# Computed density, volume per atom and estimated Vickers hardness for a set of crystals of four elements

For 13 crystals of four elements we collect here the density, volume per atom and estimated Vickers hardness, obtained from calculations with PET-MAD-S 1.6 in UPET.

\begin{tabular}{lrrrr}
\hline
crystal & structure & density (g/cm³) & volume per atom (Å³) & estimated Vickers hardness (GPa) \\
\hline
Ga5BAs2N4 & P3m1 & 5.856 & 13.358 & 11.27 \\
InB5Sb4As2 & P3m1 & 5.949 & 18.744 & 9.15 \\
Al2BAs2P & I-4m2 & 3.577 & 19.000 & 8.73 \\
Ga6As3P2N & Cm & 5.031 & 19.779 & 7.34 \\
Al2InAs2P & I-4m2 & 4.070 & 23.775 & 5.62 \\
Al2InAsP2 & P3m1 & 3.677 & 23.005 & 5.55 \\
Al2Ga2InAs5 & R3m & 4.735 & 23.948 & 5.52 \\
Al3In2As3P2 & Imm2 & 4.140 & 23.956 & 5.37 \\
Ga4InSb3P2 & Imm2 & 5.194 & 26.244 & 5.00 \\
Ga3InSb2As2 & Fmm2 & 5.484 & 27.149 & 4.71 \\
AlIn4As4P & R3m & 5.077 & 26.720 & 4.22 \\
AlGa3InSb5 & R3m & 5.274 & 30.222 & 3.88 \\
Al3GaInSb5 & Cm & 4.775 & 30.404 & 3.84 \\
\hline
\end{tabular}

Of the crystals in the table, Ga5BAs2N4 has the highest estimated Vickers hardness, at 11.27 GPa, and Al3GaInSb5 the lowest, at 3.84 GPa. The volume per atom and the estimated Vickers hardness broadly run against each other: where the volume per atom is larger, the estimated Vickers hardness is usually lower. Compare Al2InAs2P with Al2InAsP2. Although Al2InAs2P has the larger volume per atom (23.775 Å³ versus 23.005 Å³), its estimated Vickers hardness of 5.62 GPa is higher than that of Al2InAsP2, which is 5.55 GPa. The 3 crystals that contain boron have a mean estimated Vickers hardness of 9.72 GPa, the others one of 5.10 GPa.